### Calculated density of states near the Fermi level, mean nearest-neighbour distance, surface energy and work function of films that contain molybdenum

For 14 films that contain molybdenum, the density of states near the Fermi level, mean nearest-neighbour distance, surface energy and work function were calculated with PBE, using VASP, and the results are collected in the following table.

| crystal | crystal structure | film | DOS within 0.2 eV of the Fermi level (states/eV per atom) | mean nearest-neighbour distance (Å) | surface energy (J/m²) | work function (eV) |
|---|---|---|---|---|---|---|
| IrMoO5(010) | Amm2 | 5.9 Å | 0.412 | 1.8921 | 0.702 | 5.522 |
| Pt2Mo(001) | Immm | 16.7 Å | 0.819 | 2.7280 | 2.239 | 5.399 |
| PtMo(100) | Pmma | 11.3 Å | 0.974 | 2.6995 | 2.270 | 5.056 |
| NiMoSi(110) | half-Heusler | 9.9 Å | 1.092 | 2.3784 | 1.737 | 4.755 |
| MoAs(100) | Pnma | 9.1 Å | 0.806 | 2.5501 | 1.975 | 4.725 |
| TiMoCS(11-20) | P-6m2 | 6.4 Å | 0.612 | 2.1299 | 1.602 | 4.619 |
| TiMoP2(010) | Imm2 | 9.9 Å | 0.529 | 2.4308 | 2.417 | 4.599 |
| NbW2Mo3(010) | Cmm2 | 9.0 Å | 0.849 | 2.6969 | 2.858 | 4.585 |
| WMoSi4(100) | C2/m | 7.9 Å | 0.549 | 2.5474 | 2.357 | 4.484 |
| MoN(101) | I4/mmm | 8.3 Å | 0.687 | 1.9606 | 1.891 | 4.368 |
| W2MoSi6(100) | Fmmm | 9.1 Å | 0.518 | 2.5366 | 2.232 | 4.316 |
| WMoSb2(11-20) | P-6m2 | 7.1 Å | 0.713 | 2.5424 | 0.782 | 4.305 |
| NbMo2(100) | Fmmm | 8.0 Å | 1.058 | 2.5824 | 3.080 | 3.951 |
| HfMoN2(11-20) | P-6m2 | 4.5 Å | 0.558 | 2.0473 | 1.477 | 3.685 |

Of the crystals listed, NbMo2(100) has the highest surface energy (3.080 J/m²), while IrMoO5(010) has the lowest surface energy (0.702 J/m²). Crystals with a higher surface energy are generally found to have a larger mean nearest-neighbour distance as well, although the trend is not followed in every case. If TiMoP2(010) is compared with MoAs(100), the tendency is seen to be reversed. The surface energy of TiMoP2(010) (2.417 J/m²) is higher than that of MoAs(100) (1.975 J/m²), whereas its mean nearest-neighbour distance (2.4308 Å) is smaller than that of MoAs(100) (2.5501 Å).